Sulfur-doped crystals that contain tellurium: substitution energy and gap between filled and empty levels

Table contents: substitution energy and gap between filled and empty levels of 10 sulfur-doped crystals that contain tellurium, from PBEsol calculations performed with Quantum ESPRESSO 7.5.

```
crystal	crystal structure	defect	substitution energy (eV)	gap between filled and empty levels (eV)
ZrInAgTe3	P-1	S-doped, cell of 36 atoms	-0.6	0.000
Sc2Ge3Te3Se3	C2/m	S-doped, cell of 33 atoms	-0.1	0.000
HfTeSe	–	S-doped, sheet, cell of 36 atoms	-0.4	0.000
Hg3Te2Se	I-4m2	S-doped, cell of 30 atoms	0.1	0.000
Cd2TeSe	P3m1	S-doped, cell of 36 atoms	0.0	0.117
MgCd5Te3Se3	P3m1	S-doped, cell of 36 atoms	-0.7	0.232
Cd4TeSe3	Cm	S-doped, cell of 32 atoms	-0.1	0.281
ZnCd2Te2Se	P3m1	S-doped, cell of 24 atoms	0.0	0.298
Zn2TeSe	P2	S-doped, cell of 24 atoms	-0.7	0.451
Rb2Te	antifluorite	S-doped, cell of 24 atoms	0.0	1.848
```

No clear relation between substitution energy and gap between filled and empty levels is apparent in this set.

The defects considered carry no charge, and the elemental phases serve as the source and sink of exchanged atoms.